**Degree of spin polarisation near the Fermi level, net spin moment per atom and Fermi velocity across crystals that contain cobalt**

This table covers 16 crystals that contain cobalt. Their degree of spin polarisation near the Fermi level, net spin moment per atom and Fermi velocity were calculated in CP2K at the PBEsol level. No calculation is needed for the mean atomic mass, which the formula fixes.

```
crystal            degree of spin polarisation (%)  mean atomic mass (u)  net moment per atom (μB)  mean Fermi velocity (×10⁵ m/s)
GaCoSn (I4mm)                                  2.6                 82.46                      0.19                             4.3
TaCo (CsCl type)                              21.6                119.94                      0.87                             3.3
CoAs (wurtzite)                               32.8                 66.93                      0.24                             2.3
AlCoCuRu (P4mm)                               45.3                 62.63                      0.45                             2.7
Mn2CoNi (P4/mmm)                              51.5                 56.88                      2.21                             2.6
NbCo2Ni (P4/mmm)                              56.9                 67.37                      0.18                             2.5
CoSi (CsCl type)                              59.1                 43.51                      0.31                             2.6
CoCu (R-3m)                                   65.3                 61.24                      0.84                             3.7
Co2CuPt (Cm)                                  67.2                 94.12                      0.94                             2.6
CoNi2Cu (R-3m)                                67.5                 59.97                      0.71                             3.2
FeCo2Ni (C2/m)                                70.8                 58.10                      1.69                             2.9
FeCo2Pt (C2/m)                                72.1                 92.20                      1.68                             2.8
CoAg (Cmmm)                                   73.5                 83.40                      0.90                             3.4
TiCo2Sn (Heusler)                             83.4                 71.11                      0.49                             3.5
CoO (rock salt)                               88.2                 37.47                      1.49                             1.1
MnCo2Si (Heusler)                             99.9                 50.22                      1.25                             5.2
```

Here the Fermi velocity does not follow the mean atomic mass in any obvious way.